For 8 films with (11-20) faces, ionisation energy, electron affinity and minimum direct gap were calculated with the unnamed code at the r2SCAN+D3(BJ)-ATM level, and the results are collected below. As input, the calculations used structures previously relaxed with r2SCAN.

| crystal | crystal structure | film | ionisation energy (eV) | electron affinity (eV) | minimum direct gap (eV) |
|---|---|---|---|---|---|
| TiO2(11-20) | P6_222 | 12.4 Å | 7.6 | 3.98 | 3.646 |
| Zn4SeS3(11-20) | P3m1 | 9.6 Å | 6.2 | 3.32 | 2.875 |
| ZnCdSe2(11-20) | P3m1 | 12.4 Å | 6.0 | 4.05 | 1.920 |
| AlGa4As5(11-20) | R3m | 8.0 Å | 5.3 | 3.97 | 1.767 |
| GaInS3(11-20) | R3c | 9.5 Å | 6.8 | 5.28 | 1.502 |
| Cd3Hg2Se2S3(11-20) | R3m | 8.6 Å | 5.9 | 4.46 | 1.437 |
| AlGa2AsP2(11-20) | P3m1 | 5.9 Å | 5.6 | 4.94 | 0.834 |
| LiNbO2(11-20) | P6_3/mmc | 5.7 Å | 2.8 | 2.58 | 0.204 |

The largest minimum direct gap in the table belongs to TiO2(11-20), at 3.646 eV, and the smallest to LiNbO2(11-20), at 0.204 eV. Where the ionisation energy is higher, the minimum direct gap is usually larger too. The trend does not hold for GaInS3(11-20) and ZnCdSe2(11-20). Although GaInS3(11-20) has the higher ionisation energy (6.8 eV against 6.0 eV), its minimum direct gap is smaller: 1.502 eV against 1.920 eV.